We calculated formation energy, bulk modulus and shear modulus for 13 crystals that contain bromine. All values come from PBE calculations carried out in VASP.

```
crystal      structure  formation energy (eV/atom)  bulk modulus (GPa)  shear modulus (GPa)
Cu3I2Br           Imm2                       −0.27                39.7                 14.1
In3I2Br          P-6m2                       −0.61                14.6                  4.6
Tl3I2Br          P-6m2                       −0.81                14.3                  5.2
CsHgIBr2        P4/mmm                       −1.00                21.0                  7.7
Rb2SeBr6         Fm-3m                       −1.02                 9.5                  5.0
NaAgBrCl           R3m                       −1.07                28.0                  4.1
Na4MgTe2Br2     I4/mmm                       −1.10                23.4                 13.9
Sc2PBr2Cl         Pmmm                       −1.40                56.0                 32.5
NaBr          P6_3/mmc                       −1.62                15.9                  4.3
K2IBr           P4/mmm                       −1.63                13.8                  5.1
Cs2CaZnBr6       Fm-3m                       −1.67                23.3                 10.5
Rb3BrCl2         P-6m2                       −1.89                13.2                  6.3
LaSeBr            Pnma                       −2.00                36.0                 17.0
```

Knowing the formation energy of a crystal in this set says little about its shear modulus.